### Films that contain tantalum: surface energy and mean nearest-neighbour distance

Below are EAM results for 12 films that contain tantalum. The calculations were run in LAMMPS and give the surface energy and mean nearest-neighbour distance of each crystal.

| crystal | crystal structure | film | surface energy (J/m²) | mean nearest-neighbour distance (Å) |
|---|---|---|---|---|
| TaCo2(10-10) | P6_3/mmc | 4.1 Å | 2.330 | 2.456 |
| TaMo4(010) | Fmmm | 6.7 Å | 2.144 | 2.722 |
| TaW3(0001) | R-3m | 4.6 Å | 3.140 | 2.643 |
| Ta2Co(101) | I4/mcm | 5.8 Å | 2.290 | 2.554 |
| TaPt3(100) | Pmmn | 4.6 Å | 1.789 | 2.656 |
| TiTaMo2(010) | Imm2 | 6.7 Å | 1.954 | 2.745 |
| TiTaAl8(110) | P2/m | 10.2 Å | 1.109 | 2.759 |
| TaW(010) | Cmmm | 13.7 Å | 2.262 | 2.767 |
| Ta2WMo2(100) | C2/m | 6.5 Å | 2.378 | 2.711 |
| TiTa(010) | Cmmm | 11.5 Å | 1.652 | 2.809 |
| Zr2Ta3(0001) | R-3m | 4.9 Å | 1.915 | 2.777 |
| TaNi3(001) | Pmmn | 9.1 Å | 2.719 | 2.483 |

The mean nearest-neighbour distance generally decreases with increasing surface energy. This holds for most, though not necessarily all, of the crystals. TaW(010) and TaPt3(100) run against this trend. TaW(010) has the higher surface energy (2.262 J/m² against 1.789 J/m²). Yet its mean nearest-neighbour distance is larger, at 2.767 Å against 2.656 Å. Of all crystals listed, TiTa(010) has the largest mean nearest-neighbour distance (2.809 Å). TaCo2(10-10) has the smallest mean nearest-neighbour distance (2.456 Å).